Here 8 point defects in crystals that contain nitrogen appear with their defect formation energy, maximum shift of a host atom and outward shift of the neighbours, each computed with PET-OMAD-S using UPET.

<table>
<tr><th>crystal</th><th>crystal structure</th><th>defect</th><th>defect formation energy (eV)</th><th>max. shift of a host atom (Å)</th><th>mean outward shift of neighbours (Å)</th></tr>
<tr><td>TaNbN2</td><td>Pmm2</td><td>Nb-on-Ta antisite (site 2 of 2), cell of 24 atoms</td><td>0.012</td><td>0.01</td><td>0.01</td></tr>
<tr><td>HfTi3C2N2</td><td>Pmm2</td><td>N vacancy (site 1 of 2), cell of 31 atoms</td><td>3.566</td><td>0.10</td><td>0.07</td></tr>
<tr><td>Zr3HfCN3</td><td>R3m</td><td>Zr vacancy (site 2 of 3), cell of 31 atoms</td><td>5.448</td><td>0.10</td><td>0.08</td></tr>
<tr><td>Al2GaN3</td><td>Cmc2_1</td><td>Al-on-Ga antisite, cell of 48 atoms</td><td>−1.776</td><td>0.05</td><td>−0.05</td></tr>
<tr><td>ZrHfN2</td><td>R-3m</td><td>N vacancy, cell of 27 atoms</td><td>3.327</td><td>0.05</td><td>0.04</td></tr>
<tr><td>Al2GaInN4</td><td>Pm</td><td>Ga-on-Al antisite (site 1 of 2), cell of 32 atoms</td><td>1.800</td><td>0.05</td><td>0.05</td></tr>
<tr><td>Y2Sc3AlN6</td><td>Cm</td><td>N vacancy (next to 1 Sc and 4 Y), cell of 35 atoms</td><td>3.431</td><td>0.15</td><td>0.06</td></tr>
<tr><td>ZrN</td><td>rock salt</td><td>Zr vacancy, cell of 53 atoms</td><td>−0.529</td><td>0.07</td><td>0.07</td></tr>
</table>

In most pairs of crystals, the one with the larger outward shift of the neighbours also has the higher defect formation energy. The Zr vacancy in ZrN and the N vacancy in ZrHfN2 go against this tendency: the Zr vacancy in ZrN has the larger outward shift of the neighbours (0.07 Å against 0.04 Å), yet its defect formation energy is lower (−0.529 eV against 3.327 eV).

The mean defect formation energy is 4.114 eV for the 3 crystals that contain hafnium and 0.588 eV for all others. The Al-on-Ga antisite in Al2GaN3 shows the lowest defect formation energy, −1.776 eV, and the Zr vacancy in Zr3HfCN3 the highest, 5.448 eV. Each defect is neutral, and its energy counts the exchanged atoms against the pure elements.